Volume per atom and density for a set of crystals that contain sulfur

For this exercise we computed the volume per atom and density of 9 crystals that contain sulfur with PBE, using GPAW, and collected the results in the following table. The column with the mean atomic mass is derived from the formula and does not come from the calculations.

\begin{tabular}{lrrr}
\hline
crystal & volume per atom (Å³) & mean atomic mass (u) & density (g/cm³) \\
\hline
Ag3SI (R3) & 24.08 & 97 & 6.66 \\
LiBiS2 (R-3m) & 21.72 & 70 & 5.35 \\
CdCu2SnS4 (I-42m) & 21.86 & 61 & 4.62 \\
Sr4SO3 (Pm-3m) & 20.69 & 54 & 4.32 \\
GaCuS2 (P6\_3/mmc) & 20.05 & 49 & 4.09 \\
ZrTiS4 (P2\_1/m) & 19.18 & 45 & 3.86 \\
ScAlGa2S6 (R3) & 19.21 & 40 & 3.49 \\
Mg3CdSe2S2 (P3m1) & 25.62 & 51 & 3.30 \\
Li4SiGeS6 (Cm) & 20.53 & 27 & 2.16 \\
\hline
\end{tabular}

On the whole, the density rises along with the mean atomic mass: where the mean atomic mass is higher, the density is usually higher too. Contrary to this tendency, Mg3CdSe2S2 has a higher mean atomic mass than ZrTiS4 (51 u against 45 u), while its density is lower (3.30 g/cm³ against 3.86 g/cm³).

The lower density of Mg3CdSe2S2 comes from how much room its atoms occupy, not from their mass: they are in fact heavier than those of ZrTiS4, but the volume per atom of 25.62 Å³ exceeds the 19.18 Å³ of ZrTiS4 by enough to reverse the order. Of all the crystals here, Ag3SI has the highest density (6.66 g/cm³), while Li4SiGeS6 has the lowest (2.16 g/cm³).